Calculated gap between filled and empty levels and maximum shift of a host atom in point defects in crystals that contain oxygen

Calculated gap between filled and empty levels and maximum shift of a host atom are given here for 12 point defects in crystals that contain oxygen. The method is r2SCAN, and the program is VASP.

```
crystal   crystal structure                                               defect  gap between filled and empty levels (eV)  max. shift of a host atom (Å)
In2CdO4              spinel                     H interstitial, cell of 29 atoms                                     0.000                            0.4
HfSiO4             I4_1/amd                         Hf vacancy, cell of 35 atoms                                     0.000                            0.2
NaTlO2                 R-3m                    Cu interstitial, cell of 29 atoms                                     0.000                            0.7
Cr2CoO4              spinel                         Co vacancy, cell of 27 atoms                                     0.000                            0.1
SiGeO4                 Pnc2                         Si vacancy, cell of 23 atoms                                     0.342                            0.2
Ta2O5                  Cmmm            O vacancy (site 2 of 3), cell of 27 atoms                                     0.969                            0.1
BaTiB2O6                R-3                          O vacancy, cell of 29 atoms                                     1.423                            0.4
GeO2               P4_12_12                         Ge vacancy, cell of 23 atoms                                     1.683                            0.7
Sn2SO3                 R-3m     S-on-Sn antisite (6-fold site), cell of 24 atoms                                     2.163                            0.5
MgZnO2                  R3m                  Mg-on-Zn antisite, cell of 28 atoms                                     2.461                            0.0
SnSiO4                 P2_1                     O interstitial, cell of 25 atoms                                     2.895                            0.4
Mg4ZnO5                C2/m  O vacancy (next to 5 Mg and 1 Zn), cell of 29 atoms                                     3.410                            0.5
```

Sorting the table by the gap between filled and empty levels does not bring the maximum shifts of a host atom into any clear order.